### Densities of states near the Fermi level for a set of crystals that contain nitrogen

We calculated the densities of states near the Fermi level of 12 crystals that contain nitrogen with PBE. The runs were done in GPAW. The table shows the results. The column for mean atomic mass follows directly from each formula.

```
crystal,structure,DOS within 0.2 eV of the Fermi level (states/eV per atom),mean atomic mass (u)
VWN2,P4/mmm,0.73,66
GaCd3N,Pm-3m,0.61,84
Zr3TiN4,Cmmm,0.41,47
VN,P6_3/mmc,0.39,32
Hf3TiN4,I4/mmm,0.36,80
TiTa5N3,Cm,0.32,111
ZrHf3N4,Imm2,0.25,85
Ta2VCN2,Amm2,0.21,75
In2AsN,P3m1,0.20,80
Nb3VN4,P-6m2,0.15,48
B2AsN,C2/m,0.14,28
Nb2WCN2,Amm2,0.12,68
```

The density of states near the Fermi level ranges from 0.12 states/eV per atom for Nb2WCN2 to 0.73 states/eV per atom for VWN2. In this table, the density of states near the Fermi level does not follow the mean atomic mass in any clear way. Compare GaCd3N (mean atomic mass 84 u) with ZrHf3N4 (mean atomic mass 85 u). The mean atomic mass is nearly the same. The density of states near the Fermi level is not: 0.61 states/eV per atom against 0.25 states/eV per atom.